**Crystals of space group Cm that contain nitrogen: band gaps**

Calculations with GPAW at the MS2 level furnish the band gaps of the 7 crystals of space group Cm that contain nitrogen collected in the following table. The geometries used here are those obtained from an earlier relaxation with PBEsol. The mean atomic mass is not a result of the calculations but follows directly from the chemical formula.

| crystal | mean atomic mass (u) | band gap (eV) |
|---|---|---|
| AlGaB2N4 | 22 | 4.24 |
| Al2GaN3 | 28 | 3.58 |
| Al5Ga3N8 | 29 | 3.50 |
| AlGa4InN6 | 42 | 1.67 |
| InAlN2 | 42 | 1.31 |
| AlSbN2 | 44 | 1.21 |
| Ga6PN5 | 43 | 0.00 |

A higher mean atomic mass tends to go with a smaller band gap in this table. Compare AlSbN2 with Ga6PN5. With 44 u against 43 u, AlSbN2 has a higher mean atomic mass, yet its band gap of 1.21 eV is larger than the 0.00 eV of Ga6PN5. The extremes of band gap are found in AlGaB2N4 (4.24 eV) and Ga6PN5 (0.00 eV).